## Computed minimum optical phonon frequency and Debye temperature for a set of crystals of space group P3m1 that contain selenium

We begin with a table of 9 crystals of space group P3m1 that contain selenium. It shows the minimum optical phonon frequency and Debye temperature of each crystal, calculated in UPET with PET-OMat-S+D3(BJ).

| crystal | min. optical phonon at Γ (cm⁻¹) | elastic Debye temperature (K) |
|---|---|---|
| ZnBeTeSe | 55.21 | 290.47 |
| Zn2CdTeSe2 | 27.25 | 205.51 |
| Zn3Te2Se | 25.62 | 225.31 |
| ZnHg2SeS2 | 22.97 | 187.10 |
| ZnCd2Te2Se | 22.58 | 174.69 |
| MgCd2Te2Se | 21.89 | 166.05 |
| Mg3Te2Se | 21.03 | 190.74 |
| BeCd2Te2Se | 17.49 | 183.92 |
| Hg3TeSeS | 11.10 | 136.21 |

Broadly speaking, the minimum optical phonon frequency increases with the Debye temperature in this set, so that a higher Debye temperature generally means a higher minimum optical phonon frequency. The tendency does not hold for every pair. Compare Mg3Te2Se and ZnCd2Te2Se: Mg3Te2Se has the higher Debye temperature (190.74 K against 174.69 K), while its minimum optical phonon frequency is lower (21.03 cm⁻¹ against 22.58 cm⁻¹). The same kind of deviation appears for BeCd2Te2Se and MgCd2Te2Se. The Debye temperature is higher for BeCd2Te2Se (183.92 K) than for MgCd2Te2Se (166.05 K), and yet BeCd2Te2Se has the lower minimum optical phonon frequency, 17.49 cm⁻¹ compared with 21.89 cm⁻¹. Of the crystals in the table, 5 contain zinc. Their mean minimum optical phonon frequency is 30.73 cm⁻¹, whereas the remaining crystals have a mean of 17.88 cm⁻¹. The minimum optical phonon frequency ranges from 11.10 cm⁻¹ for Hg3TeSeS to 55.21 cm⁻¹ for ZnBeTeSe. Calculations of this kind do not tell us whether all of these crystals can actually be made. Some of them exist only on paper.